The substitution energy, density of states near the Fermi level, distance to the site's neighbours and maximum atomic spin moment shown below were not measured but calculated, with r2SCAN in the unnamed plane-wave code, for 8 point defects in crystals that contain nickel.

```
crystal    crystal structure                      defect  substitution energy (eV)  DOS within 0.4 eV of the Fermi level (states/eV per atom)  mean distance to neighbours (Å)  max. spin moment of an atom (μB)
Al3NiCuPt                R3m  Fe-doped, cell of 24 atoms                      0.24                                                       0.46                            2.733                             3.183
AlNi7                  Fm-3m  Cd-doped, cell of 32 atoms                      2.45                                                       1.00                            2.555                             0.805
Ni2Ge               P6_3/mmc  Fe-doped, cell of 36 atoms                      0.76                                                       0.55                            2.538                             2.153
FeNi                  P4/mmm  Al-doped, cell of 32 atoms                     −0.84                                                       0.60                            2.523                             2.951
MnNi3             Cu3Au type  Ti-doped, cell of 32 atoms                     −0.78                                                       0.61                            2.516                             3.658
NiSi2               fluorite  Mn-doped, cell of 24 atoms                     −0.47                                                       0.22                            2.407                             3.741
ZrNi2Si2              I4/mmm  Co-doped, cell of 25 atoms                      0.24                                                       0.53                            2.255                             1.134
Ni3O8                    R-3   S-doped, cell of 33 atoms                      0.76                                                       0.28                            1.592                             1.396
```

If we sort the table by substitution energy, Cd-doped AlNi7 comes out on top with 2.45 eV, and Al-doped FeNi sits at the bottom with −0.84 eV. In most cases, the crystal with the larger maximum atomic spin moment of a pair is also the one whose substitution energy is lower, so one property tends to fall as the other rises. An exception can be found in Fe-doped Ni2Ge and Co-doped ZrNi2Si2. With 2.153 μB, Fe-doped Ni2Ge has a larger maximum atomic spin moment than Co-doped ZrNi2Si2 with 1.134 μB, yet its substitution energy (0.76 eV) is higher than the substitution energy of Co-doped ZrNi2Si2 (0.24 eV). In this example the defects carry no charge, and their energies are for atoms exchanged with the pure elements.